### Maximum atomic spin moments of crystals that contain thallium

The table below lists the maximum atomic spin moments of 17 crystals that contain thallium, calculated with PBE+U in VASP 6.6.1. Unlike the other columns, the mean atomic mass followed directly from the formula.

| crystal | structure | mean atomic mass (u) | max. spin moment of an atom (μB) |
|---|---|---|---|
| Cs6Gd4TlHg12 | Immm | 175.56 | 7.06 |
| GdTl4Ni | Cmcm | 172.24 | 6.96 |
| VMn3TlO6 | Cm | 46.92 | 4.55 |
| V4Mn3TlO12 | Im-3 | 38.25 | 4.45 |
| Tl2FeF8 | P2_1/c | 56.05 | 4.40 |
| Tl6FeO4 | P6_3mc | 122.37 | 4.16 |
| MnTlNiO4 | Imma | 54.57 | 3.89 |
| TlFePO4 | C2/c | 50.74 | 3.75 |
| Mn3Tl2O7 | P-1 | 57.13 | 3.19 |
| AlTl2CoF7 | Imma | 57.06 | 2.81 |
| VTlMo2O8 | P-3m1 | 47.93 | 1.83 |
| Tl3Ni2O4 | Fddd | 88.28 | 1.78 |
| TlNiO2F2 | P2_1/m | 55.51 | 1.41 |
| V4Tl2O9 | C2/m | 50.43 | 1.10 |
| MnTl3ReO8 | Cm | 75.56 | 1.06 |
| V2Tl4O7 | P-3m1 | 79.34 | 0.00 |
| TaCrTlO6 | Ima2 | 59.26 | 0.00 |

The maximum atomic spin moment did not follow the mean atomic mass in any clear way here. We split the table into the 13 crystals that contain oxygen and the rest. Their mean maximum atomic spin moments were 2.40 μB and 5.31 μB.